**Point defects in crystals that contain nitrogen: computed maximum shift of a host atom and defect formation energy**

I calculated the maximum shift of a host atom and defect formation energy of 7 point defects in crystals that contain nitrogen with MACE-MPA-0 in MACE 0.3.16. The results are in the table.

| crystal | crystal structure | defect | max. shift of a host atom (Å) | defect formation energy (eV) |
|---|---|---|---|---|
| AlGa5N6 | P3m1 | Cu interstitial, cell of 49 atoms | 0.14 | 4.349 |
| GaIn3N4 | Pm | Ga vacancy, cell of 31 atoms | 0.44 | 5.273 |
| YSc2InN4 | R3m | Sc vacancy (site 1 of 2), cell of 31 atoms | 0.16 | 7.168 |
| Zr4C3N | Pm-3m | C-on-N antisite, cell of 32 atoms | 0.01 | 2.029 |
| GaInN2 | P-4m2 | Ga vacancy, cell of 31 atoms | 0.28 | 5.946 |
| Ta6CN2 | P-31m | C-on-N antisite, cell of 27 atoms | 0.03 | 0.915 |
| WMoN2 | P3m1 | N vacancy (site 4 of 4), −2% biaxial strain in the (0001) plane, cell of 31 atoms | 0.06 | 1.419 |

Of the crystals in the table, the Ga vacancy in GaIn3N4 has the largest maximum shift of a host atom, 0.44 Å, and the C-on-N antisite in Zr4C3N the smallest maximum shift of a host atom, 0.01 Å. In most cases, the crystal with the higher defect formation energy also has the larger maximum shift of a host atom. The Sc vacancy in YSc2InN4 and the Ga vacancy in GaIn3N4 go against this. The defect formation energy of the Sc vacancy in YSc2InN4 is higher (7.168 eV against 5.273 eV), but its maximum shift of a host atom is smaller (0.16 Å against 0.44 Å). The 3 crystals that contain indium have a mean maximum shift of a host atom of 0.29 Å. For the others the mean is 0.06 Å. All defects here are neutral. Their energies refer to atoms exchanged with the pure elements.